## Table: work function and density of states near the Fermi level of films with (010) faces

Below are 10 films with (010) faces. For each one, the table gives work function and density of states near the Fermi level. The values come from BLYP calculations in SIESTA 5.4.2. Before these calculations, the structures had been relaxed with PBEsol.

| crystal | crystal structure | film | work function (eV) | DOS within 0.2 eV of the Fermi level (states/eV per atom) |
|---|---|---|---|---|
| Fe5Co(010) | Cmmm | 17.9 Å | 4.259 | 0.730 |
| Ni4SiGe(010) | Pmn2_1 | 5.0 Å | 4.171 | 0.752 |
| ZrTiSi2(010) | Pmc2_1 | 10.3 Å | 3.098 | 0.719 |
| ZrP2(010) | Pnma | 5.2 Å | 3.584 | 0.242 |
| HfTiSi4(010) | Amm2 | 3.6 Å | 3.821 | 0.973 |
| TiVO4(010) | Cmmm | 9.8 Å | 4.941 | 0.329 |
| TiTaSi4(010) | Amm2 | 7.1 Å | 4.042 | 0.467 |
| CoWP(010) | Pnma | 7.4 Å | 4.163 | 0.926 |
| AgAu2Pt3(010) | Amm2 | 6.9 Å | 4.554 | 0.658 |
| PdPtGe2(010) | Pmc2_1 | 12.3 Å | 4.306 | 0.464 |

The density of states near the Fermi level ranges from 0.242 states/eV per atom for ZrP2(010) to 0.973 states/eV per atom for HfTiSi4(010). Knowing the density of states near the Fermi level of a crystal here does not help to guess its work function. Fe5Co(010) and ZrTiSi2(010) have nearly the same density of states near the Fermi level: 0.730 states/eV per atom and 0.719 states/eV per atom. Their work function differs clearly: 4.259 eV against 3.098 eV.